# A comparison of mean nearest-neighbour distance and density in crystals of space group P6_3mc

For each of 18 crystals of space group P6_3mc, the mean nearest-neighbour distance and density given in the table were obtained from AM05 calculations carried out with SIESTA.

```
crystal   mean nearest-neighbour distance (Å)  density (g/cm³)
KMgAs                                    2.88             2.31
SiC                                      1.89             3.19
KZnAs                                    2.73             3.40
TiSiC2                                   1.94             3.55
KSnAs                                    2.93             4.05
ZnS                                      2.32             4.21
CuS                                      2.23             4.63
MgCd2Se3                                 2.63             4.73
LiGaGe                                   2.61             4.81
CdS                                      2.52             4.85
MgCd2Te3                                 2.83             5.00
KHgAs                                    2.87             5.29
ZrC                                      2.18             5.36
ZnTe                                     2.63             5.69
ZnPbTe2                                  2.78             5.93
SnC                                      2.19             6.67
WSiC2                                    1.93             8.46
WMo3N4                                   2.14            11.09
```

With a mean nearest-neighbour distance of 2.93 Å, KSnAs stands at the top of the set. SiC stands at the bottom, with 1.89 Å. The data do not indicate a systematic dependence of the density on the mean nearest-neighbour distance. For ZrC the mean nearest-neighbour distance is 2.18 Å, for WMo3N4 it is 2.14 Å, practically the same. Their density, however, is 5.36 g/cm³ and 11.09 g/cm³ respectively.